The values of density and bulk modulus shown here for 9 crystals that contain oxygen come from PBEsol calculations carried out in the unnamed plane-wave code.

```
crystal    structure  density (g/cm³)  bulk modulus (GPa)
Si3GeO8         P2/m             4.79              275.65
MgSb2O6         C2/m             5.39              102.51
Sr4MnCuO6       C2/m             5.45               95.10
BaSrO2         P-3m1             5.87               82.48
AlInO3           R3c             6.18              181.17
MgHg3S3O        P3m1             6.88               64.15
Ba2LaTaO6       C2/m             7.24              131.50
Th2BiIO2        P4mm            10.47               69.24
IrWO4         I4_1md            11.10              275.91
```

Of all the entries, IrWO4 comes out with the highest density (11.10 g/cm³) and Si3GeO8 with the lowest density (4.79 g/cm³). We see no consistent pattern between the bulk modulus and the density among these entries. Some of these crystals exist only on paper, and calculations like these do not show which of them can be made.